## Debye temperature and mean nearest-neighbour distance in a set of crystals of space group Pm

Below are Debye temperature and mean nearest-neighbour distance for 12 crystals of space group Pm. They come from calculations with MACE-MPA-0, carried out in MACE.

```
crystal       elastic Debye temperature (K)  mean nearest-neighbour distance (Å)
Co3PdSi3Ge                           455.82                                 2.31
Co2Ni2Si3Ge                          503.07                                 2.29
ZnCd2HgTe4                           156.47                                 2.79
NiPt2RuSi4                           389.31                                 2.40
SrHfZnCd3Sb4                         156.91                                 2.92
TiTa2CN2                             427.02                                 2.08
CoNiPt2Si4                           402.69                                 2.32
MgCdHg2Te3S                          158.27                                 2.71
SiGeSn4N8                            363.29                                 1.90
HfCo3Si4                             403.46                                 2.35
InFeH2O4                             562.33                                 1.43
Co2Pt2Si3Ge                          391.98                                 2.37
```

The largest mean nearest-neighbour distance in the table belongs to SrHfZnCd3Sb4 (2.92 Å), the smallest to InFeH2O4 (1.43 Å). On the whole, the Debye temperature falls as the mean nearest-neighbour distance rises: where the mean nearest-neighbour distance is larger, the Debye temperature is mostly lower. For HfCo3Si4 and SiGeSn4N8 the order is different: HfCo3Si4 has the larger mean nearest-neighbour distance (2.35 Å versus 1.90 Å), while its Debye temperature (403.46 K) is higher than that of SiGeSn4N8 (363.29 K).